**Results for band gap, volume per atom and density of crystals of space group P6/mmm that contain oxygen**

The band gap, volume per atom and density of 12 crystals of space group P6/mmm that contain oxygen were calculated with PBEsol by means of VASP. The values are reported in the table below.

\begin{tabular}{lrrr}
\hline
crystal & band gap (eV) & volume per atom (Å³) & density (g/cm³) \\
\hline
Sc2O3 & 1.31 & 14.563 & 3.15 \\
MoO3 & 0.00 & 14.893 & 4.01 \\
MoSeO6 & 0.00 & 13.686 & 4.11 \\
Y2O3 & 1.76 & 18.162 & 4.13 \\
La2O3 & 1.38 & 22.343 & 4.84 \\
WMoO6 & 0.23 & 14.988 & 5.20 \\
ReMoO6 & 0.00 & 14.778 & 5.31 \\
KBi4IO6 & 1.96 & 25.268 & 6.01 \\
NaBi4IO6 & 1.90 & 24.853 & 6.02 \\
Gd2O3 & 1.55 & 19.148 & 6.29 \\
SrW6O18 & 0.00 & 14.488 & 6.78 \\
CsW3O9 & 0.00 & 14.047 & 7.53 \\
\hline
\end{tabular}

The volume per atom ranges from 13.686 Å³ for MoSeO6 to 25.268 Å³ for KBi4IO6. The volume per atom tends to be larger where the band gap is larger. The tendency does not hold for Sc2O3 and MoO3. Here Sc2O3 has the larger band gap (1.31 eV, against 0.00 eV for MoO3), but its volume per atom, 14.563 Å³, is smaller than the 14.893 Å³ found for MoO3. Y2O3 and La2O3 constitute a further case in which the tendency is not obeyed. Despite the larger band gap of Y2O3 (1.76 eV, as against 1.38 eV), the volume per atom calculated for Y2O3, 18.162 Å³, is smaller than the 22.343 Å³ of La2O3. In the series Sc2O3 14.563 Å³, Y2O3 18.162 Å³, La2O3 22.343 Å³, in which a single element is replaced by the next one down its group, the volume per atom rises at each step.

With PBEsol, band gaps are usually obtained smaller than the measured values.